# Calculated minimum direct gap and effective electron mass of crystals of four elements

Below are the minimum direct gap and effective electron mass of 9 crystals of four elements, obtained from vdW-DF calculations in SIESTA. The crystal structures had been relaxed beforehand with r2SCAN.

| crystal | structure | minimum direct gap (eV) | electron mass (mₑ) |
|---|---|---|---|
| Zn3TeSeS | Imm2 | 1.4 | 0.12 |
| CaMgMo2N6 | Cm | 0.3 | 0.76 |
| Cs2SiI5Br | I4mm | 0.3 | 0.34 |
| BaHf2PbO6 | P4/mmm | 3.8 | 0.68 |
| CsLaSn2O6 | P4/mmm | 1.2 | 0.18 |
| GaInAg2O4 | C2/m | 1.0 | 0.29 |
| GaInCu2O4 | C2/m | 0.9 | 0.43 |
| MgAg2SnS4 | I-42m | 0.8 | 0.18 |
| Li2GaInO4 | C2/m | 3.3 | 0.37 |

The minimum direct gap and the effective electron mass show no clear relation in this table. Among these crystals, the effective electron mass is largest for CaMgMo2N6 (0.76 mₑ) and smallest for Zn3TeSeS (0.12 mₑ).